The following table holds 19 crystals that contain chromium together with their longitudinal speed of sound, maximum zone-centre phonon frequency without LO shift, formation energy and transverse speed of sound, all calculated by me with MACE-MPA-0 in MACE 0.3.16.

```
crystal               longitudinal speed of sound (km/s)  max. phonon at Γ, no LO shift (cm⁻¹)  formation energy (eV/atom)  transverse speed of sound (km/s)
LiCrAsI (P3m1)                                     3.380                                   272                       -0.38                             1.784
MnCrTe2 (Imm2)                                     3.464                                   179                       -0.11                             1.857
CrWN (P4/nmm)                                      5.134                                   456                       -0.22                             2.405
Hf3Cr2Al3 (P6_3/mcm)                               4.736                                   284                       -0.22                             2.539
Cr3InN (Pm-3m)                                     5.206                                   290                       -0.10                             2.933
ZrHfCrN3 (I4mm)                                    6.441                                   582                       -1.32                             3.342
CrMoN2 (R-3m)                                      6.667                                   486                       -0.29                             3.404
Cr3AlN (Pm-3m)                                     7.337                                   580                       -0.28                             3.502
Zr3Nb2Cr3N8 (Pm)                                   7.013                                   500                       -1.01                             3.646
TaCrAlC (P6_3mc)                                   6.336                                   551                       -0.37                             3.658
TiCrN2 (P4/mmm)                                    7.356                                   415                       -1.08                             3.803
Zr4Cr3N7 (C2/m)                                    7.254                                   513                       -1.13                             3.936
Cr6AlGa (Pm-3)                                     6.944                                   375                       -0.04                             4.053
Nb2Cr2CN (P2_1/m)                                  8.004                                   613                       -0.57                             4.287
Ti4CrAlN2 (P-6m2)                                  7.575                                   504                       -0.99                             4.375
NbCrMo2N4 (P-6m2)                                  8.685                                   583                       -0.55                             4.609
VCrCN (P4/mmm)                                     8.645                                   430                       -0.48                             4.758
CrMo2N3 (P-3m1)                                    8.952                                   622                       -0.42                             4.796
VCrB4 (Pmma)                                      10.225                                   936                       -0.55                             6.212
```

In most cases, the crystal with the higher maximum zone-centre phonon frequency without LO shift also has the higher longitudinal speed of sound. I note an exception in ZrHfCrN3 and VCrCN: ZrHfCrN3 has the higher maximum zone-centre phonon frequency without LO shift (582 cm⁻¹, against 430 cm⁻¹ for VCrCN), while its longitudinal speed of sound of 6.441 km/s is lower than the 8.645 km/s of VCrCN. Likewise, TaCrAlC has a higher maximum zone-centre phonon frequency without LO shift than TiCrN2 (551 cm⁻¹ against 415 cm⁻¹), but I find its longitudinal speed of sound to be lower: 6.336 km/s against 7.356 km/s. The maximum zone-centre phonon frequency without LO shift ranges from 179 cm⁻¹ for MnCrTe2 up to 936 cm⁻¹ for VCrB4.